The values in this table are calculated density of states near the Fermi level and Fermi velocity for 6 crystals of three elements, obtained with optB86b-vdW as implemented in VASP 6.6.1. All calculations use crystal structures relaxed previously with PBEsol. No calculation is needed for the mean atomic mass, which follows from the formula.

| crystal | DOS within 0.2 eV of the Fermi level (states/eV per atom) | mean atomic mass (u) | mean Fermi velocity (×10⁵ m/s) |
|---|---|---|---|
| ZnSnTe2 (Cm) | 0.24 | 109.8 | 7.7 |
| Cd2TeSe (R-3m) | 0.32 | 107.8 | 4.7 |
| HfWN2 (P-6m2) | 0.17 | 97.6 | 2.7 |
| TiAgRu2 (P4/mmm) | 1.16 | 89.5 | 3.1 |
| HfTiC (R3m) | 0.59 | 79.5 | 3.2 |
| TiMoC (P3m1) | 0.64 | 51.9 | 2.1 |

Across the table, the density of states near the Fermi level tends to be lower in crystals whose mean atomic mass is higher. ZnSnTe2 departs from this pattern relative to HfWN2. Its mean atomic mass is higher, 109.8 u against 97.6 u, while its density of states near the Fermi level is higher, 0.24 states/eV per atom against 0.17 states/eV per atom. At 1.16 states/eV per atom, the density of states near the Fermi level of TiAgRu2 is the highest in the table. The lowest is that of HfWN2, at 0.17 states/eV per atom.